The table lists the maximum atomic spin moment, distance to the site's neighbours and substitution energy of 14 indium-doped crystals, calculated with PBEsol in VASP.

| crystal | crystal structure | defect | max. spin moment of an atom (μB) | mean distance to neighbours (Å) | substitution energy (eV) |
|---|---|---|---|---|---|
| Si2SnO6 | C2 | In-doped, cell of 36 atoms | 0.13 | 2.025 | 2.394 |
| ZnCdSiO4 | I2_12_12_1 | In-doped, cell of 28 atoms | 0.16 | 2.046 | 6.861 |
| MgTiO3 | R3c | In-doped, cell of 40 atoms | 0.11 | 2.080 | 6.981 |
| Si3Ge3N8 | R3 | In-doped, cell of 28 atoms | 0.12 | 2.090 | 2.655 |
| HfTiO4 | Pmc2_1 | In-doped, cell of 24 atoms | 0.28 | 2.095 | 6.943 |
| ZrHf3O8 | Pmm2 | In-doped, cell of 24 atoms | 0.12 | 2.102 | 8.262 |
| Ba2CoWO6 | Fm-3m | In-doped, cell of 40 atoms | 2.45 | 2.111 | −1.315 |
| Sr2HfSnO6 | I4/m | In-doped, cell of 40 atoms | 0.09 | 2.124 | 2.708 |
| NaLiGeTeO6 | R3 | In-doped, cell of 40 atoms | 0.10 | 2.142 | 2.860 |
| ZrO2 | Pca2_1 | In-doped, cell of 24 atoms | 0.12 | 2.232 | 7.798 |
| FeCo | CsCl type | In-doped, cell of 32 atoms | 2.69 | 2.553 | 0.590 |
| Mg3CdS4 | R3m | In-doped, −1.5% biaxial strain in the (111) plane, cell of 32 atoms | 0.23 | 2.623 | 1.267 |
| Cs2PdCl4 | P4/mmm | In-doped, cell of 28 atoms | 0.31 | 2.632 | −0.207 |
| ZnSe | zinc blende | In-doped, cell of 32 atoms | 0.19 | 2.698 | 1.515 |

As a tendency, the maximum atomic spin moment is smaller where the substitution energy is higher. In-doped HfTiO4 breaks this tendency: its substitution energy is higher than that of In-doped Si2SnO6 (6.943 eV against 2.394 eV), yet its maximum atomic spin moment is larger (0.28 μB against 0.13 μB). Neutral defects only, with energies for exchange of atoms with the pure elements.